Using WC calculations run in FLEUR, the net spin moment per atom and density of states near the Fermi level were determined for 8 crystals of the Cu3Au type. The results are shown below. The geometries were taken from an earlier relaxation with PBEsol. Unlike the other columns, the mean atomic mass does not come from the calculations. It is fixed by the formula of each crystal.

\begin{tabular}{lrrr}
\hline
crystal & net moment per atom (μB) & DOS within 0.2 eV of the Fermi level (states/eV per atom) & mean atomic mass (u) \\
\hline
GdIr3 & 1.7 & 1.0 & 183.5 \\
GdRu3 & 1.5 & 1.3 & 115.1 \\
GdPt3 & 1.8 & 0.7 & 185.6 \\
AlFe3 & 1.7 & 0.7 & 48.6 \\
FeNi3 & 1.2 & 0.7 & 58.0 \\
Fe3Sn & 1.6 & 0.9 & 71.6 \\
FePt3 & 1.1 & 1.1 & 160.3 \\
TiCo3 & 0.6 & 1.4 & 56.2 \\
\hline
\end{tabular}

Among all entries, the largest net spin moment per atom is found for GdPt3 and the smallest net spin moment per atom for TiCo3, with values of 1.8 μB and 0.6 μB respectively. The density of states near the Fermi level and the net spin moment per atom broadly move in opposite directions. Where the density of states near the Fermi level is higher, the net spin moment per atom is usually smaller.

Comparing GdIr3 with FeNi3 shows a departure from the tendency: GdIr3 has the higher density of states near the Fermi level (1.0 states/eV per atom versus 0.7 states/eV per atom) but the larger net spin moment per atom (1.7 μB versus 1.2 μB). For the 3 crystals that contain gadolinium, the net spin moment per atom averages 1.7 μB. The remaining entries average 1.2 μB.